### On the work function, density of states near the Fermi level and mean nearest-neighbour distance of films with (110) faces that contain copper

Calculations with r2SCAN in the unnamed code yield the work function, density of states near the Fermi level and mean nearest-neighbour distance of 17 films with (110) faces that contain copper, which the table collects.

| crystal | crystal structure | film | work function (eV) | DOS within 0.2 eV of the Fermi level (states/eV per atom) | mean nearest-neighbour distance (Å) |
|---|---|---|---|---|---|
| Al2CuRu(110) | P4/mmm | 4.3 Å | 4.7 | 0.589 | 2.538 |
| Zn2Cu2AgAuPt2(110) | – | 9 Å, Au at the surface | 5.0 | 0.359 | 2.596 |
| Cu7Sb2(110) | – | 11 Å, Sb at the surface | 4.1 | 0.289 | 2.519 |
| ZnCuAgPt(110) | – | 9 Å, Ag at the surface | 4.9 | 0.338 | 2.596 |
| CuSe(110) | zinc blende | 5.7 Å | 5.8 | 1.164 | 2.302 |
| Al2Cu(110) | antifluorite | 16.4 Å | 4.6 | 0.308 | 2.475 |
| YCu(110) | CsCl type | 14.5 Å | 3.3 | 0.731 | 2.857 |
| AlNiCu(110) | – | 12 Å, Al at the surface | 4.9 | 0.423 | 2.428 |
| Al2GaNi3Cu3(110) | – | 12 Å, Ga at the surface | 4.8 | 0.453 | 2.426 |
| Hf2CuPt(110) | – | 9 Å, Cu at the surface | 4.1 | 0.890 | 2.704 |
| Al4Ni5Cu(110) | P4/mmm | 6.1 Å | 4.8 | 0.571 | 2.404 |
| Hf4CuAu(110) | – | 9 Å, Cu at the surface | 3.8 | 1.128 | 2.756 |
| Cu2TeSe(110) | – | 8 Å, Te at the surface | 5.3 | 1.256 | 2.390 |
| ScHfCu2(110) | P4/mmm | 6.8 Å | 3.8 | 1.083 | 2.690 |
| Cu2SeO(110) | – | 8 Å, O at the surface | 5.6 | 0.871 | 2.031 |
| TiAlCu2(110) | Heusler | 6.3 Å | 4.6 | 0.794 | 2.559 |
| Hf4CuAuPt2(110) | – | 9 Å, Au at the surface | 4.1 | 0.690 | 2.755 |

Knowing the work function of a crystal here says little about its density of states near the Fermi level. Taking the 3 crystals that contain selenium as a group, their mean density of states near the Fermi level is 1.097 states/eV per atom, against 0.618 states/eV per atom for all others.